The table below lists the minimum direct gap, electron affinity and ionisation energy of 15 films with (11-20) faces, all calculated with PBE+D3(BJ) in Quantum ESPRESSO 7.5. Structural relaxation had already been done with PBE, and the calculations use those structures.

\begin{tabular}{lrrrrr}
\hline
crystal & crystal structure & film & minimum direct gap (eV) & electron affinity (eV) & ionisation energy (eV) \\
\hline
LiCl(11-20) & wurtzite & 11.8 Å & 5.9 & 1.728 & 7.592 \\
Al2O3(11-20) & R-3 & 7.3 Å & 3.6 & 3.708 & 7.260 \\
RbClO3(11-20) & R3m & 12.1 Å & 5.3 & 1.120 & 6.344 \\
Na3BrCl2(11-20) & P-6m2 & 6.0 Å & 4.0 & 2.242 & 6.230 \\
MgZnO2(11-20) & P3m1 & 8.2 Å & 2.1 & 3.652 & 5.768 \\
Zn2TeSe(11-20) & P3m1 & 6.3 Å & 2.1 & 3.592 & 5.646 \\
CdTe(11-20) & wurtzite & 7.0 Å & 1.8 & 3.725 & 5.476 \\
Al2Ga2SbP2N(11-20) & – & 8 Å, N at the surface & 1.3 & 3.949 & 5.245 \\
ZnSnN2(11-20) & R3m & 6.8 Å & 0.3 & 4.954 & 5.225 \\
GaInAsN(11-20) & – & 8 Å, As at the surface & 0.5 & 4.555 & 5.076 \\
In2AsP(11-20) & R3m & 8.6 Å & 1.0 & 4.079 & 5.063 \\
Ga2In2SbAsN2(11-20) & – & 8 Å, Sb at the surface & 0.4 & 4.425 & 4.845 \\
MgSiN2(11-20) & R3m & 9.3 Å & 1.6 & 3.177 & 4.763 \\
LaLuO3(11-20) & P3m1 & 7.5 Å & 3.1 & 1.359 & 4.181 \\
CsLaNF(11-20) & R3m & 7.7 Å & 0.7 & 1.235 & 1.960 \\
\hline
\end{tabular}

The minimum direct gap spans from 0.3 eV for ZnSnN2(11-20) up to 5.9 eV for LiCl(11-20). On the whole, a larger electron affinity goes with a smaller minimum direct gap in this table. Compared with CsLaNF(11-20), Al2O3(11-20) has the larger electron affinity (3.708 eV against 1.235 eV). Even so, its minimum direct gap is larger: 3.6 eV against 0.7 eV. Taken on their own, the 3 crystals that contain chlorine give a mean minimum direct gap of 5.1 eV, against 1.5 eV for the rest.